## Density and elastic constant C12 of crystals that contain copper

For 7 crystals that contain copper, we calculated the density and elastic constant C12 with PET-OMat-S, using UPET 0.3.1. The results are collected in the table below.

```json
[
  {"crystal": "Mg4Cu4Se3S5", "structure": "R3m", "density (g/cm³)": 3.61, "C12 (GPa)": 51.3},
  {"crystal": "RbKCu2F6", "structure": "Fm-3m", "density (g/cm³)": 4.38, "C12 (GPa)": 52.1},
  {"crystal": "MnZnAlCu", "structure": "P4mm", "density (g/cm³)": 6.64, "C12 (GPa)": 57.2},
  {"crystal": "Al2Cu3Ag", "structure": "P3m1", "density (g/cm³)": 6.92, "C12 (GPa)": 97.1},
  {"crystal": "Al2CuIr", "structure": "P6_3mc", "density (g/cm³)": 8.67, "C12 (GPa)": 104.1},
  {"crystal": "Co2NiCu3", "structure": "P-3m1", "density (g/cm³)": 8.97, "C12 (GPa)": 126.2},
  {"crystal": "CuAgPd2", "structure": "Heusler", "density (g/cm³)": 10.51, "C12 (GPa)": 129.7}
]
```

Every crystal takes the same position whether the table is ordered by density or by elastic constant C12. Of all entries, CuAgPd2 shows the highest density and Mg4Cu4Se3S5 the lowest, at 10.51 g/cm³ and 3.61 g/cm³ respectively.